The calculated refractive index and elastic constant C33 of a set of crystals of space group P-3m1

The table brings together 7 crystals of space group P-3m1 and their refractive index and elastic constant C33, every figure the result of a calculation with PBEsol, run in the unnamed code.

```
crystal     long-wavelength refractive index  C33 (GPa)
Sc2AlN3                                3.062     483.97
Ba2SrTi3O9                             2.568     343.42
Ba3HfTi2O9                             2.433     322.50
Y2InN3                                 3.026     311.67
Lu2O3                                  2.152     199.64
La2O3                                  2.211     133.21
SrPb2F6                                1.739     108.39
```

As a loose trend, the refractive index is higher in those crystals whose elastic constant C33 is higher. The comparison of Ba2SrTi3O9 with Y2InN3 goes against the trend. With 343.42 GPa to 311.67 GPa, Ba2SrTi3O9 has the higher elastic constant C33, but with 2.568 to 3.026, its refractive index is the lower of the two.